The density of states near the Fermi level and distance to the site's neighbours of 8 point defects in crystals that contain copper in this table come from PBE calculations in GPAW 26.7.0.

| crystal | crystal structure | defect | DOS within 0.4 eV of the Fermi level (states/eV per atom) | mean distance to neighbours (Å) |
|---|---|---|---|---|
| CsCu4As3 | P4/mmm | Si-doped, cell of 32 atoms | 0.481 | 2.4233 |
| Al2Cu | antifluorite | 12.5% Co | 0.352 | 2.4240 |
| BaCuP | P6_3/mmc | 25% Zn | 0.335 | 2.4291 |
| Zr3Cu4Si2 | P-62m | 25% As | 0.427 | 2.5331 |
| CuAu5Sn6 | R-3 | 20% Zn | 0.385 | 2.8449 |
| CuAuSnBi | Pmm2 | 25% Pb | 0.408 | 2.9704 |
| Al4CuRh | I422 | Zn-doped, cell of 24 atoms | 0.418 | 2.9787 |
| CaLiCu4 | Cmmm | 16.7% Zr, +0.5% biaxial strain in the (100) plane | 0.458 | 3.1407 |

The distance to the site's neighbours is largest for CaLiCu4 with 16.7% Zr, at 3.1407 Å, and smallest for Si-doped CsCu4As3, at 2.4233 Å. No clear trend links the distance to the site's neighbours to the density of states near the Fermi level in these crystals. The distance to the site's neighbours barely separates Si-doped CsCu4As3 from BaCuP with 25% Zn (2.4233 Å, 2.4291 Å). The density of states near the Fermi level does: 0.481 states/eV per atom for Si-doped CsCu4As3, 0.335 states/eV per atom for BaCuP with 25% Zn.